**Crystals that contain antimony: calculated volume per atom, elastic constant C33 and shear modulus**

For 16 crystals that contain antimony, volume per atom, elastic constant C33 and shear modulus were computed using MACE-MPA-0 in MACE, and the results are collected below.

\begin{tabular}{lrrrr}
\hline
crystal & structure & volume per atom (Å³) & C33 (GPa) & shear modulus (GPa) \\
\hline
In5Sb3AsP & R3m & 32.81 & 76 & 18 \\
In2SbP & R3m & 31.20 & 74 & 18 \\
GaIn2Sb2P & I-4m2 & 30.63 & 68 & 22 \\
YCd4SbS4 & P4/mmm & 25.74 & 72 & 19 \\
Ni3Pd3Sb2 & I-4m2 & 14.86 & 179 & 43 \\
Ga6Sb5As & P3m1 & 28.84 & 98 & 26 \\
InNi2AgSb & P3m1 & 17.55 & 158 & 40 \\
AlSb & wurtzite & 29.94 & 91 & 24 \\
B3SbAsP & P3m1 & 14.66 & 282 & 64 \\
B6Sb & R-3m & 10.60 & 266 & 86 \\
Al2In3Sb4P & R3m & 31.38 & 89 & 21 \\
GdMn2Sb2 & P-3m1 & 24.46 & 95 & 17 \\
Al2GaIn4Sb7 & R3m & 33.36 & 84 & 20 \\
Zr6ZnSb2 & P-62m & 21.76 & 129 & 50 \\
Ba2NbSbO6 & P4/mmm & 15.54 & 171 & 55 \\
YSb5O12 & R-3m & 14.19 & 143 & 51 \\
\hline
\end{tabular}

Of all entries, B3SbAsP has the highest elastic constant C33 (282 GPa) and GaIn2Sb2P the lowest (68 GPa). Sorting by elastic constant C33 puts the crystals roughly, but not strictly, in order of falling volume per atom. Compare Al2In3Sb4P with YCd4SbS4. The elastic constant C33 of Al2In3Sb4P is 89 GPa, that of YCd4SbS4 72 GPa, and yet the volume per atom of Al2In3Sb4P (31.38 Å³) is larger than that of YCd4SbS4 (25.74 Å³). Al2GaIn4Sb7 is a further exception: its elastic constant C33 of 84 GPa is higher than the 68 GPa of GaIn2Sb2P, yet its volume per atom, 33.36 Å³, is larger than that of GaIn2Sb2P (30.63 Å³). Splitting the table, the 6 crystals that contain indium give a mean elastic constant C33 of 92 GPa, and the remaining ones 153 GPa.